### Calculated band gap, volume per atom and density of crystals that contain germanium

For 8 crystals that contain germanium, the table gives the band gap, volume per atom and density as calculated with PBE+D3 in Quantum ESPRESSO. The calculations do not produce the mean atomic mass, which follows from the chemical formula.

| crystal | band gap (eV) | volume per atom (Å³) | mean atomic mass (u) | density (g/cm³) |
|---|---|---|---|---|
| GeS2 (P4_2/nmc) | 1.0 | 22.9 | 45.6 | 3.31 |
| Na2ZnGeO4 (C222_1) | 2.7 | 13.7 | 31.0 | 3.77 |
| GeO2 (P3_121) | 3.3 | 13.8 | 34.9 | 4.19 |
| GeSiC2 (P-4m2) | 1.5 | 11.2 | 31.2 | 4.62 |
| Ge2CO2 (I-4m2) | 1.5 | 12.4 | 37.9 | 5.07 |
| GeO2 (I4_1/amd) | 2.2 | 10.7 | 34.9 | 5.41 |
| GeO2 (rutile) | 1.4 | 9.6 | 34.9 | 6.01 |
| GeO2 (fluorite) | 0.0 | 9.3 | 34.9 | 6.24 |

The density and the volume per atom run in opposite directions, with a higher density generally going with a smaller volume per atom. Compared with Na2ZnGeO4, GeO2 (P3_121) has a higher density (4.19 g/cm³ against 3.77 g/cm³) but a larger volume per atom (13.8 Å³ against 13.7 Å³), contrary to the trend. The heavier atoms of GeO2 (P3_121) explain why it exceeds Na2ZnGeO4 in density even though its volume per atom is larger. Its mean atomic mass is 34.9 u, compared with 31.0 u for Na2ZnGeO4, and density is this mass divided by the volume per atom. GeS2 has the largest volume per atom in the table (22.9 Å³), and GeO2 (fluorite) has the smallest volume per atom (9.3 Å³).